The following table gives band gap, density and mean nearest-neighbour distance for 10 crystals of space group I-42d that contain oxygen. These are calculated values, obtained with VASP 6.6.1 at the PBE level.

| crystal | band gap (eV) | density (g/cm³) | mean nearest-neighbour distance (Å) |
|---|---|---|---|
| KNiO2 | 0.33 | 3.50 | 2.0737 |
| Mg2SiO4 | 4.24 | 2.88 | 1.7495 |
| AlCuO2 | 0.00 | 4.50 | 1.8723 |
| ZrHf3O8 | 4.24 | 7.33 | 2.0678 |
| KMnO2 | 0.00 | 3.47 | 2.1076 |
| Zn2SiO4 | 2.64 | 4.48 | 1.7510 |
| Cd2SiO4 | 1.59 | 5.23 | 1.8214 |
| GaAgO2 | 0.00 | 6.16 | 2.0055 |
| ZnBeO2 | 2.65 | 4.75 | 1.7559 |
| LiBO2 | 7.31 | 2.82 | 1.6129 |

The data suggest that the mean nearest-neighbour distance is generally smaller for crystals with a larger band gap. This does not hold for every pair. ZrHf3O8 has the larger band gap (4.24 eV against 1.59 eV for Cd2SiO4), yet its mean nearest-neighbour distance is larger: 2.0678 Å against 1.8214 Å. Band gaps calculated with PBE are usually smaller than measured ones. Densities from PBE are usually a little low, as the volumes it gives are slightly larger than measured.